## Formation energy and net spin moment per atom of crystals that contain gadolinium

PBE+U calculations with VASP 6.6.1 were performed for 8 crystals that contain gadolinium, and the resulting formation energy and net spin moment per atom are given in the table. The mean atomic mass is not a calculated result but follows directly from the chemical formula.

| crystal | structure | mean atomic mass (u) | formation energy (eV/atom) | net moment per atom (μB) |
|---|---|---|---|---|
| Li11Gd2Pb5 | P-3m1 | 79 | -0.29 | 0.820 |
| GdCu10P4 | C2/m | 61 | -0.26 | 0.477 |
| Gd2AsP5 | C2/m | 68 | -0.63 | 1.786 |
| GdRuSi3 | Pm-3m | 69 | -0.48 | 0.467 |
| Gd2Ga10Pd | I4/mmm | 86 | -0.41 | 0.000 |
| GdVO4 | I4_1/amd | 45 | -3.17 | 1.167 |
| GdPt2Sn2 | P4/nmm | 157 | -0.75 | 0.000 |
| GdGa9Ni2 | P6/mmm | 75 | -0.25 | 0.629 |

Gd2AsP5 and GdRuSi3 have nearly the same mean atomic mass (68 u and 69 u) but clearly different net spin moments per atom (1.786 μB and 0.467 μB). A broad inverse correlation between mean atomic mass and net spin moment per atom is observed, with a higher mean atomic mass mostly going together with a smaller net spin moment per atom. An exception is provided by Li11Gd2Pb5 and GdCu10P4: Li11Gd2Pb5 has the higher mean atomic mass (79 u against 61 u), yet its net spin moment per atom is larger (0.820 μB against 0.477 μB).